Below are the maximum gap near the Fermi level and distance to the site's neighbours of 9 point defects in crystals that contain indium. All values come from r2SCAN calculations run in VASP 6.6.1.

| crystal | crystal structure | defect | max. gap near the Fermi level (eV) | mean distance to neighbours (Å) |
|---|---|---|---|---|
| AlInAs2 | R3m | Sn-doped, cell of 32 atoms | 0.33 | 2.698 |
| Ga3InAs2P2 | R3m | Se-doped, cell of 32 atoms | 0.37 | 2.639 |
| In3AsP2 | Cm | 5.56% Ru | 0.39 | 2.312 |
| In3AgP2Te2 | P-4m2 | 25% Ge | 0.40 | 2.602 |
| Ga2InAs3 | Pmm2 | Al-doped, cell of 24 atoms | 0.55 | 2.468 |
| Y2Sc5InN8 | C222 | 20% Ti | 0.68 | 2.208 |
| Al3InSb4 | P-43m | 6.25% Ge | 1.14 | 2.520 |
| Al5InN6 | Cm | Sn-doped, cell of 36 atoms | 2.53 | 2.131 |
| InF3 | R-3c | Sn-doped, cell of 32 atoms | 4.33 | 2.082 |

As a rule, the maximum gap near the Fermi level falls as the distance to the site's neighbours rises, although individual crystals deviate. The tendency does not hold for Al3InSb4 with 6.25% Ge and In3AsP2 with 5.56% Ru. Although Al3InSb4 with 6.25% Ge has a larger distance to the site's neighbours (2.520 Å against 2.312 Å), its maximum gap near the Fermi level is larger (1.14 eV against 0.39 eV).